## Computed effective electron mass and lattice parameter a for a set of crystals of space group P4/nmm

The table below lists the effective electron mass and lattice parameter a of 6 crystals of space group P4/nmm, calculated with PBE+D3(BJ) in the unnamed plane-wave code.

| crystal | electron mass (mₑ) | a (Å) |
|---|---|---|
| BaSnF4 | 0.652 | 4.40 |
| LaBiS2O | 0.262 | 4.02 |
| ZnSnO2 | 0.374 | 3.88 |
| SrIF | 0.421 | 4.24 |
| MgZnSn2O4 | 0.411 | 3.88 |
| BaO | 0.435 | 4.66 |

BaSnF4 shows the largest effective electron mass in the set, 0.652 mₑ, while the smallest effective electron mass, 0.262 mₑ, is found for LaBiS2O. A positive relation between effective electron mass and lattice parameter a is apparent. Crystals whose effective electron mass is larger generally have a larger lattice parameter a, though not in every case. An exception is MgZnSn2O4. Its effective electron mass (0.411 mₑ) is larger than that of LaBiS2O (0.262 mₑ), yet its lattice parameter a, 3.88 Å, is smaller than the 4.02 Å of LaBiS2O.